Crystals that contain tin: density and volume per atom

Here we list density and volume per atom for 13 crystals that contain tin. The calculations used revPBE+D4 and were run in VASP 6.6.1. The mean atomic mass is given by the formula of each crystal. It is not a result of the calculations.

| crystal | density (g/cm³) | mean atomic mass (u) | volume per atom (Å³) |
|---|---|---|---|
| SnO2 (P4_2/mnm) | 6.8 | 50.2 | 12.3 |
| SnTe (CsCl type) | 7.5 | 123.2 | 27.1 |
| Sr3SnO (Pm-3m) | 4.8 | 79.5 | 27.6 |
| SnO2 (rutile) | 6.8 | 50.2 | 12.3 |
| SnSe2 (CdI2 type) | 6.1 | 92.2 | 25.0 |
| SnSe (rock salt) | 6.2 | 98.8 | 26.4 |
| SnO2 (Pa-3) | 7.4 | 50.2 | 11.3 |
| SnTe (rock salt) | 6.6 | 123.2 | 31.1 |
| SnO2 (fluorite) | 7.5 | 50.2 | 11.1 |
| AlSn (WC type) | 5.0 | 72.8 | 24.1 |
| SnO2 (R-3m) | 6.6 | 50.2 | 12.6 |
| SnO (P4/nmm) | 6.5 | 67.4 | 17.1 |
| CsSnI3 (cubic perovskite) | 4.4 | 126.5 | 47.9 |

The largest volume per atom belongs to CsSnI3 (47.9 Å³). The smallest volume per atom belongs to SnO2 (fluorite) (11.1 Å³). Sorting by volume per atom roughly sorts by mean atomic mass too. Crystals with a larger volume per atom mostly have a higher mean atomic mass. Sr3SnO is an exception. Its volume per atom is larger than that of SnSe (27.6 Å³ against 26.4 Å³). Yet its mean atomic mass is lower: 79.5 u against 98.8 u. SnTe (CsCl type) and Sr3SnO have nearly the same volume per atom (27.1 Å³ and 27.6 Å³). Their mean atomic mass differs clearly: 123.2 u against 79.5 u.